The following table holds the maximum gap near the Fermi level and distance to the site's neighbours of 10 zinc-doped crystals that contain arsenic. All values come from calculations with PBE in the unnamed code.

```
crystal     crystal structure                                                                defect  max. gap near the Fermi level (eV)  mean distance to neighbours (Å)
GaAs              zinc blende                                            Zn-doped, cell of 32 atoms                               0.209                            2.463
Ca2Mg4AsN3                 Cm                                            Zn-doped, cell of 30 atoms                               0.346                            2.476
In6AsP5                  C222                                            Zn-doped, cell of 24 atoms                               0.364                            2.441
Al3GaInAs5                R3m                                            Zn-doped, cell of 40 atoms                               0.451                            2.461
Ga4As3P                   R3m  Zn-doped, −0.5% biaxial strain in the (0001) plane, cell of 32 atoms                               0.493                            2.421
Ga6AsP5                    Cm                                            Zn-doped, cell of 36 atoms                               0.593                            2.409
AlGa2As3                 Imm2                                            Zn-doped, cell of 30 atoms                               0.714                            2.468
Tl3AsSe3                  R3m                                            Zn-doped, cell of 28 atoms                               0.882                            2.427
AlGa3As2P2                 Cm                                            Zn-doped, cell of 32 atoms                               0.977                            2.407
Al2AsP                  P-4m2                                            Zn-doped, cell of 32 atoms                               1.480                            2.408
```

The maximum gap near the Fermi level spans from 0.209 eV for Zn-doped GaAs to 1.480 eV for Zn-doped Al2AsP. Sorting by distance to the site's neighbours, we find that the maximum gap near the Fermi level mostly falls as the distance to the site's neighbours rises. A comparison of Zn-doped AlGa2As3 and Zn-doped In6AsP5 runs against this tendency. Zn-doped AlGa2As3 has the larger distance to the site's neighbours of the two (2.468 Å against 2.441 Å), while its maximum gap near the Fermi level (0.714 eV) is larger than that of Zn-doped In6AsP5 (0.364 eV). Averaging over the 4 crystals that contain aluminium, we obtain a maximum gap near the Fermi level of 0.905 eV. The remaining crystals average 0.481 eV.